**Crystals that contain silicon: bulk modulus, Young's modulus and longitudinal speed of sound**

Listed here are 13 crystals that contain silicon with their bulk modulus, Young's modulus and longitudinal speed of sound, all calculated at the PET-OMat-S level using UPET.

\begin{tabular}{lrrr}
\hline
crystal & bulk modulus (GPa) & Young's modulus (GPa) & longitudinal speed of sound (km/s) \\
\hline
TaSi4C5 (Cm) & 199.60 & 290.19 & 8.228 \\
NbSi3N4 (Pm-3m) & 171.12 & 161.54 & 7.276 \\
VNiSi (half-Heusler) & 157.98 & 188.53 & 6.748 \\
Ni4PtSi10 (Immm) & 149.64 & 99.17 & 5.912 \\
SiGeSn4N8 (Pm) & 128.15 & 107.34 & 5.802 \\
NbMoSi2 (R-3m) & 140.95 & 108.79 & 5.584 \\
Zr2TiPtSi4 (Pm) & 141.06 & 139.70 & 5.547 \\
NiPd3Si8 (Pm-3m) & 128.05 & 32.40 & 5.167 \\
PtIrSi2 (Pmc2\_1) & 195.94 & 221.20 & 4.995 \\
CdCo6Hg2Si3 (Cmmm) & 153.69 & 177.51 & 4.908 \\
PtSi (Pnma) & 176.56 & 164.70 & 4.619 \\
HfIrSi2 (Pmma) & 153.60 & 162.21 & 4.609 \\
NiPdPtSi (Pmc2\_1) & 173.99 & 122.76 & 4.500 \\
\hline
\end{tabular}

The bulk modulus ranges from 128.05 GPa for NiPd3Si8 to 199.60 GPa for TaSi4C5. In most cases a crystal with a higher bulk modulus also has a higher Young's modulus. One exception is NiPdPtSi, whose bulk modulus of 173.99 GPa is higher than the 153.69 GPa of CdCo6Hg2Si3, whilst its Young's modulus, 122.76 GPa, is lower than 177.51 GPa. The tendency also fails for Ni4PtSi10 and NbMoSi2, where Ni4PtSi10 has the higher bulk modulus, at 149.64 GPa against 140.95 GPa, while its Young's modulus of 99.17 GPa is lower than the 108.79 GPa of NbMoSi2.

Some of these crystals exist only on paper, and calculations of this sort do not show which of them can be made.